Computed band gaps across crystals that contain mercury

For 14 crystals that contain mercury, we calculated band gaps with HSE06, using the unnamed plane-wave code. The results are given in the following table. These calculations start from structures that had previously been relaxed with PBEsol. Note on the table: the mean atomic mass follows from the formula and is not an output of the calculations.

```
crystal              mean atomic mass (u)  band gap (eV)
Zn2Cd3Hg3Se8 (Cmm2)                   106          1.052
ZnHgSeS (R3m)                          94          1.254
HgSe (I4/mmm)                         140          0.000
SrHgBr3 (R3c)                         106          0.000
CaMg2Hg3O6 (C2/m)                      66          3.408
Hg3SnS4 (Cmmm)                        106          0.000
Mg2CdHg3O6 (C2/m)                      72          2.921
Al2HgSe2 (R-3m)                        82          1.678
BaMg2Hg3O6 (C2/m)                      74          3.356
Hg3SeS2 (Cm)                          124          0.164
Mg4Hg2Te3Se3 (P3m1)                    93          0.305
HgPbAsBr (R3m)                        141          1.565
HgSe (P6_3/mmc)                       140          0.000
ZnHgSeS (P3m1)                         94          0.832
```

- When the crystals are compared pairwise, the one with the higher mean atomic mass mostly has the smaller band gap.
- An exception is found in HgPbAsBr and SrHgBr3. The mean atomic mass is 141 u for HgPbAsBr and 106 u for SrHgBr3, so HgPbAsBr has the higher mean atomic mass, while its band gap, 1.565 eV, is larger than that of SrHgBr3, 0.000 eV.
- The mean atomic mass is almost equal for HgSe (I4/mmm) (140 u) and HgPbAsBr (141 u), whereas the band gap is 0.000 eV for the former and 1.565 eV for the latter.